For 20 crystals that contain cobalt, the table shows the density and maximum atomic spin moment. These were obtained from PBEsol calculations in VASP 6.6.1.

```
crystal         structure  density (g/cm³)  max. spin moment of an atom (μB)
LuCo2         cubic Laves            11.60                             1.015
Co3Cu3Bi2            Amm2            11.07                             1.440
Co6Ag5Ru3            P3m1            10.66                             1.667
CoAg            CsCl type            10.18                             1.655
CoMo3              P4/mmm            10.15                             1.275
CoRu5Si2Ge           Amm2             9.81                             0.759
CoNiMo               P3m1             9.73                             0.893
MnFeCo5Ni          P4/mmm             9.28                             2.585
Mn3Co2PtSb3          P3m1             9.25                             3.441
FeCo5                P2/m             9.23                             2.446
FeCo3               P-6m2             9.20                             2.135
MnCrCoRh           P4/mmm             9.11                             3.171
Fe2CoCu              Cmcm             8.80                             2.525
Al5CoCuIrRu2           Pm             8.44                             0.194
MnCoGe2              C2/m             8.29                             0.846
Co8GeN              P-42m             8.03                             1.299
Co8SiN              P-42m             7.56                             1.229
Sr2VCoO6           P4/mmm             5.78                             1.586
TiMnCo2O6              R3             5.54                             2.482
CaCoF4               Cmmm             3.60                             2.684
```

At the top of the range in maximum atomic spin moment stands Mn3Co2PtSb3, with 3.441 μB. At the bottom stands Al5CoCuIrRu2, with 0.194 μB. For these crystals, the maximum atomic spin moment and the density appear unrelated. If only the 3 crystals that contain ruthenium are counted, the mean maximum atomic spin moment is 0.873 μB. The other crystals give a mean of 1.924 μB.

Some of these crystals exist only on paper. Calculations like these do not show whether they can be made.